Mean nearest-neighbour distance and density of states near the Fermi level for films with (111) faces

For this exercise, 10 films with (111) faces were calculated with PBE in VASP, and the table gives their mean nearest-neighbour distance and density of states near the Fermi level.

| crystal | crystal structure | film | mean nearest-neighbour distance (Å) | DOS within 0.2 eV of the Fermi level (states/eV per atom) |
|---|---|---|---|---|
| Be2B(111) | antifluorite | 13.2 Å | 1.956 | 0.38 |
| Ti4Ni3Mo2(111) | – | 10 Å, Mo at the surface | 2.451 | 1.48 |
| Ni2Cu3(111) | – | 10 Å, Ni at the surface | 2.514 | 1.02 |
| W(111) | bcc | 10.9 Å | 2.606 | 0.49 |
| Li2Zn3Cd(111) | – | 11 Å, Cd at the surface | 2.663 | 0.38 |
| Rh3Ir2(111) | – | 11 Å, Ir at the surface | 2.675 | 1.35 |
| Ag(111) | fcc | 7.2 Å | 2.910 | 0.30 |
| Zr9AlTl2(111) | – | 8 Å, Tl at the surface | 3.009 | 1.70 |
| Sn(111) | fcc | 5.6 Å | 3.241 | 0.41 |
| K(111) | bcc | 7.6 Å | 4.442 | 0.78 |

The density of states near the Fermi level does not follow the mean nearest-neighbour distance in any clear way for these crystals. Looking down the density of states near the Fermi level column, the largest value belongs to Zr9AlTl2(111) (1.70 states/eV per atom) and the smallest to Ag(111) (0.30 states/eV per atom). With mean nearest-neighbour distances of 2.663 Å and 2.675 Å, Li2Zn3Cd(111) and Rh3Ir2(111) are close in mean nearest-neighbour distance, but their densities of states near the Fermi level (0.38 states/eV per atom and 1.35 states/eV per atom) are not.